## Computed substitution energy and distance to the site's neighbours of selected chlorine-doped crystals

The 17 chlorine-doped crystals in the following table were each treated with r2SCAN in VASP 6.6.1, and the table shows the calculated substitution energy and distance to the site's neighbours.

```
crystal  crystal structure                             defect  substitution energy (eV)  mean distance to neighbours (Å)
BP                wurtzite         Cl-doped, cell of 72 atoms                       5.0                           2.2587
FeF3                  R-3c         Cl-doped, cell of 32 atoms                       2.7                           2.2826
KB6                  Pm-3m         Cl-doped, cell of 28 atoms                       0.9                           2.2979
TaWO4                 Cmmm         Cl-doped, cell of 24 atoms                       4.4                           2.3581
W2C                  P-31m         Cl-doped, cell of 27 atoms                       5.9                           2.3645
MoB2                P6/mmm         Cl-doped, cell of 24 atoms                       4.5                           2.3920
Nb2SnC            P6_3/mmc         Cl-doped, cell of 32 atoms                       3.5                           2.3924
TiTaC2                R-3m         Cl-doped, cell of 28 atoms                       2.0                           2.4661
MoP                WC type         Cl-doped, cell of 36 atoms                       3.0                           2.5026
MoS2                     –  Cl-doped, sheet, cell of 36 atoms                       1.2                           2.5029
ZrHf2C3              P-3m1         Cl-doped, cell of 24 atoms                       0.6                           2.5214
ZnS            zinc blende         Cl-doped, cell of 32 atoms                       2.1                           2.5704
TaSeS                    –  Cl-doped, sheet, cell of 36 atoms                      −0.8                           2.6161
Zn2TeSe              P-4m2         Cl-doped, cell of 32 atoms                       1.4                           2.6631
CuAgS                 Pnma         Cl-doped, cell of 24 atoms                       0.5                           2.7490
ZrSiS               P4/nmm         Cl-doped, cell of 24 atoms                       0.7                           2.7707
PdTe             NiAs type         Cl-doped, cell of 32 atoms                      −0.1                           2.9011
```

Cl-doped W2C has the highest substitution energy in the table, at 5.9 eV, whereas the lowest substitution energy belongs to Cl-doped TaSeS, at −0.8 eV. If the crystals are compared in pairs, the one with the higher substitution energy usually has the smaller distance to the site's neighbours. The trend does not hold everywhere. Compare Cl-doped MoP and Cl-doped KB6, with a substitution energy of 3.0 eV and 0.9 eV respectively. Although Cl-doped MoP has the higher substitution energy, its distance to the site's neighbours of 2.5026 Å is larger than the 2.2979 Å found for Cl-doped KB6. A further exception is Cl-doped MoB2 compared with Cl-doped FeF3: Cl-doped MoB2 has the higher substitution energy (4.5 eV against 2.7 eV), yet its distance to the site's neighbours is larger (2.3920 Å against 2.2826 Å). The mean substitution energy is 0.7 eV among the 5 crystals that contain sulfur and 2.8 eV among the remainder. Each defect is neutral, and its energy is calculated with the pure elements as the source or sink of atoms.